Table of density and volume per atom for crystals of space group Amm2 that contain oxygen

PET-OMAD-S calculations in UPET supply the density and volume per atom for the 12 crystals of space group Amm2 that contain oxygen of this table. The column of mean atomic mass is taken from the formula of each crystal.

\begin{tabular}{lrrr}
\hline
crystal & mean atomic mass (u) & density (g/cm³) & volume per atom (Å³) \\
\hline
BaSrTi2O6 & 41.67 & 5.65 & 12.26 \\
Na3LiCr2O8 & 21.99 & 2.76 & 13.25 \\
WSnO5 & 54.65 & 6.48 & 14.01 \\
SrTiO3 & 36.70 & 5.17 & 11.80 \\
ZrHfSn2Pb4O12 & 76.40 & 9.08 & 13.96 \\
VIn2PO8 & 36.63 & 4.72 & 12.89 \\
W3MoO12 & 52.47 & 6.26 & 13.92 \\
TiWO5 & 44.53 & 5.73 & 12.90 \\
SrZrO3 & 45.37 & 5.33 & 14.14 \\
BaZr2PbO6 & 62.30 & 7.11 & 14.55 \\
SrCa5V4O14 & 29.82 & 4.36 & 11.35 \\
SrHfO3 & 62.82 & 7.57 & 13.78 \\
\hline
\end{tabular}

Of the crystals listed, BaZr2PbO6 has the largest volume per atom, at 14.55 Å³, and SrCa5V4O14 the smallest, at 11.35 Å³. Where the volume per atom is larger, the mean atomic mass is usually higher as well. SrZrO3 has a larger volume per atom than SrHfO3 (14.14 Å³ against 13.78 Å³). Its mean atomic mass, at 45.37 u, is nevertheless lower than the 62.82 u of SrHfO3. For ZrHfSn2Pb4O12 and W3MoO12, the volume per atom is close, at 13.96 Å³ and 13.92 Å³. The mean atomic mass, at 76.40 u and 52.47 u, is not.